Defect formation energy and maximum atomic spin moment of point defects in crystals that contain silver

Here we report the defect formation energy and maximum atomic spin moment for 6 point defects in crystals that contain silver, all calculated with PBEsol using the unnamed plane-wave code.

| crystal | crystal structure | defect | defect formation energy (eV) | max. spin moment of an atom (μB) |
|---|---|---|---|---|
| LiTa2AgO6 | R3 | Ta vacancy (site 2 of 2), cell of 39 atoms | 13.200 | 0.288 |
| Cs2YAgBr6 | Fm-3m | H interstitial, cell of 31 atoms | 2.272 | 0.722 |
| Fe3Ag | Cu3Au type | Fe vacancy, cell of 31 atoms | 1.303 | 2.670 |
| CoCu2Ag | Pmm2 | C interstitial, cell of 33 atoms | 0.887 | 1.572 |
| RbKAlAgF6 | F-43m | Ag vacancy, cell of 39 atoms | 0.406 | 0.230 |
| Al2CoAg | P4/mmm | Co-on-Ag antisite, cell of 32 atoms | -0.085 | 0.716 |

The Co-on-Ag antisite in Al2CoAg shows the lowest defect formation energy (-0.085 eV), while the Ta vacancy in LiTa2AgO6 shows the highest (13.200 eV). Across these crystals, the maximum atomic spin moment and the defect formation energy do not relate in any obvious pattern. Defect energies here refer to neutral defects, with atoms exchanged with the pure elements.